## Point defects in crystals that contain arsenic: computed maximum shift of a host atom and defect formation energy

For 12 point defects in crystals that contain arsenic, the maximum shift of a host atom and defect formation energy were calculated with PBE using VASP. The values are given below.

```
crystal       crystal structure                                                       defect  max. shift of a host atom (Å)  defect formation energy (eV)
Al3Ga2Sb2As3                 Cm  Al-on-Ga antisite (next to 3 As and 1 Sb), cell of 30 atoms                          0.013                          −0.2
Al4As3P                    Pmm2            P-on-Al antisite (next to 4 As), cell of 32 atoms                          0.067                           2.7
Al2Ga2As3P                   Cm            Ga-on-As antisite (site 3 of 3), cell of 32 atoms                          0.083                           2.9
AlInSbAs                    R3m                          Al-on-In antisite, cell of 28 atoms                          0.150                          −0.2
AlInAs2                     R3m                                 In vacancy, cell of 27 atoms                          0.466                           3.0
Al3SbAs2                   P3m1                   As vacancy (site 1 of 4), cell of 35 atoms                          0.497                           4.0
Ga2In3As4P                  R3m                   Ga vacancy (site 1 of 2), cell of 29 atoms                          0.575                           3.2
LiAlAs2O7                    C2    O vacancy (next to 1 Al, 1 As and 1 Li), cell of 32 atoms                          0.720                           2.1
AlGa4Sb3As2                 R3m         As vacancy (next to 1 Al and 3 Ga), cell of 29 atoms                          0.846                           2.7
SbAs4                      C2/m                            As interstitial, cell of 31 atoms                          1.266                           2.1
Al2GaAs2P                    Pm                             P interstitial, cell of 25 atoms                          1.312                           3.0
Al3Ga2Sb4As                 R3m                            Al interstitial, cell of 31 atoms                          2.623                           1.5
```

No consistent tendency linking maximum shift of a host atom to defect formation energy can be made out from these data. Averaged over the 6 crystals that contain antimony, the defect formation energy comes to 1.7 eV, while the other crystals give a mean of 2.8 eV.

All defects are taken as neutral, with energies given relative to the pure elements as the source and sink of atoms.